For 11 crystals that contain fluorine, the band gap and formation energy were calculated with PBE, using SIESTA, and the results are collected in the following table.

```
crystal,structure,band gap (eV),formation energy (eV/atom)
CaF2,fluorite,7.18,-4.11
SrCa2F6,P-3m1,6.86,-4.11
BaClF,P4/nmm,5.93,-3.51
Na4HF3,Pm-3m,5.14,-2.20
RbF,zinc blende,4.65,-2.76
CsMnF3,cubic perovskite,3.36,-2.85
YH2F,P4/mmm,2.56,-1.62
Ca2PF,R-3m,1.16,-2.11
CaHgF3,R3c,0.00,-2.72
Y3SiGeF,P-4m2,0.00,-1.27
Ag2F,CdI2 type,0.00,-0.75
```

In general, the formation energy decreases as the band gap increases, although the correspondence is not strict. YH2F departs from this trend. Its band gap is larger than that of CaHgF3 (2.56 eV against 0.00 eV), yet its formation energy is higher (−1.62 eV/atom against −2.72 eV/atom). Of the crystals in the table, 4 contain calcium. Their mean formation energy is −3.26 eV/atom, while that of the remaining crystals is −2.14 eV/atom.